The following 9 crystals that contain magnesium are shown with formation energy and mean nearest-neighbour distance. The calculations used MACE-MPA-0+D3(BJ) and were run in MACE.

```
crystal    structure  formation energy (eV/atom)  mean nearest-neighbour distance (Å)
MgZn3CdO5        R3m                     -1.7121                               1.9986
MgHg2PbS4       P3m1                     -0.5481                               2.5554
Mg3ZnO4        Pm-3m                     -2.6067                               2.1181
Mg2Pt3O8        R-3m                     -1.3500                               2.0442
Mg2ZnCdS4       C2/m                     -1.0845                               2.5707
MgAg2GeS4       Aem2                     -0.5875                               2.3232
MgAl2O4       spinel                     -3.2149                               1.9264
MgZn2O3       P6_3mc                     -1.9980                               1.9822
MgIn2O4       spinel                     -2.0999                               2.0744
```

Mg2ZnCdS4 has the largest mean nearest-neighbour distance in the table, 2.5707 Å. MgAl2O4 has the smallest mean nearest-neighbour distance, 1.9264 Å. Most pairs of crystals follow one pattern. The one with the larger mean nearest-neighbour distance also has the higher formation energy. Not every pair fits. For Mg3ZnO4 the mean nearest-neighbour distance is 2.1181 Å, for MgZn3CdO5 it is 1.9986 Å, so Mg3ZnO4 has the larger mean nearest-neighbour distance. Its formation energy, -2.6067 eV/atom, is still lower than that of MgZn3CdO5, -1.7121 eV/atom.